### Mean nearest-neighbour distance and minimum direct gap for a set of crystals that contain titanium

The table below lists the mean nearest-neighbour distance and minimum direct gap of 6 crystals that contain titanium, all calculated with SCAN+rVV10 in VASP.

| crystal | structure | mean nearest-neighbour distance (Å) | minimum direct gap (eV) |
|---|---|---|---|
| Mg2TiGeO6 | C2/m | 1.9404 | 2.844 |
| SrTiO3 | cubic perovskite | 2.1124 | 2.672 |
| TiO2 | P4_2/mnm | 1.9485 | 2.218 |
| TiO2 | rutile | 1.9485 | 2.218 |
| TiPtGe | half-Heusler | 2.5525 | 2.064 |
| TiS3 | P2_1/m | 2.2433 | 0.524 |

There is a general tendency for the minimum direct gap to be smaller where the mean nearest-neighbour distance is larger, with some exceptions. This does not hold for SrTiO3 and TiO2 (P4_2/mnm): the mean nearest-neighbour distance of SrTiO3 is larger (2.1124 Å compared with 1.9485 Å), but its minimum direct gap is larger, 2.672 eV against 2.218 eV. Looking at the mean nearest-neighbour distance, the extremes are TiPtGe at 2.5525 Å and Mg2TiGeO6 at 1.9404 Å.